Work function and density of states near the Fermi level across films with (010) faces

This entry collects the work function and density of states near the Fermi level of 10 films with (010) faces. All values come from PBE calculations run in VASP. Atomic positions and cells were taken from a prior relaxation with PBEsol.

| crystal | crystal structure | film | work function (eV) | DOS within 0.2 eV of the Fermi level (states/eV per atom) |
|---|---|---|---|---|
| ZrTiSi2(010) | Pmn2_1 | 13.4 Å | 2.60 | 0.557 |
| AgW3(010) | Cmmm | 4.4 Å | 4.50 | 1.040 |
| TaNbAsP(010) | Imm2 | 10.2 Å | 4.59 | 0.563 |
| Ga(010) | Cmce | 19.1 Å | 4.62 | 0.435 |
| TiPdSi2(010) | Pmc2_1 | 9.5 Å | 4.63 | 0.553 |
| PtIrSi2(010) | P2_1/m | 3.5 Å | 4.68 | 0.523 |
| PtSi(010) | Pnma | 7.2 Å | 4.87 | 0.374 |
| CuSe2(010) | Pnnm | 9.2 Å | 5.07 | 0.481 |
| MoSi2C3(010) | Imm2 | 14.4 Å | 5.15 | 0.383 |
| FeNiB2(010) | – | 9 Å, Fe at the surface | 5.21 | 0.457 |

Sorting the table by density of states near the Fermi level shows the work function changing in the opposite direction in most cases, if not in all. Compare FeNiB2(010) with PtSi(010). The former has the higher density of states near the Fermi level, 0.457 states/eV per atom against 0.374 states/eV per atom, but its work function is larger, 5.21 eV against 4.87 eV. A similar exception holds for PtIrSi2(010) compared with Ga(010): with 0.523 states/eV per atom against 0.435 states/eV per atom, PtIrSi2(010) has the higher density of states near the Fermi level, but its work function is larger, at 4.68 eV as opposed to 4.62 eV for Ga(010).